**Values of Poisson's ratio, longitudinal speed of sound and density in crystals of space group I4mm**

For 11 crystals of space group I4mm, the Poisson's ratio, longitudinal speed of sound and density given below were calculated with PBE using the unnamed plane-wave code.

```
crystal,Poisson's ratio,longitudinal speed of sound (km/s),density (g/cm³)
HfPtBi,0.339,2.97,14.15
HfPdBi,0.366,3.11,12.27
ZrHfCrN3,0.245,6.78,8.96
NbAlPb2O6,0.281,5.80,8.45
YTaGa6,0.236,4.41,7.96
Ga4Bi3Sb,0.347,2.50,7.85
ZrTiPb2O6,0.288,3.23,7.40
LaAl3Pt,0.294,4.74,6.68
Ga4BiSb3,0.345,2.41,6.67
LaAl3Pd,0.289,5.18,5.25
BaCa3Cl4F4,0.342,4.25,3.36
```

The Poisson's ratio ranges from 0.236 for YTaGa6 to 0.366 for HfPdBi. A higher Poisson's ratio tends to go with a lower longitudinal speed of sound, although not in every case. One departure from the trend concerns HfPdBi and Ga4BiSb3. The Poisson's ratio is 0.366 for HfPdBi and 0.345 for Ga4BiSb3, while the longitudinal speed of sound is 3.11 km/s and 2.41 km/s respectively, so the longitudinal speed of sound of HfPdBi is higher. Although their Poisson's ratio is almost equal (0.345 for Ga4BiSb3, 0.342 for BaCa3Cl4F4), the two crystals differ markedly in longitudinal speed of sound, with 2.41 km/s and 4.25 km/s.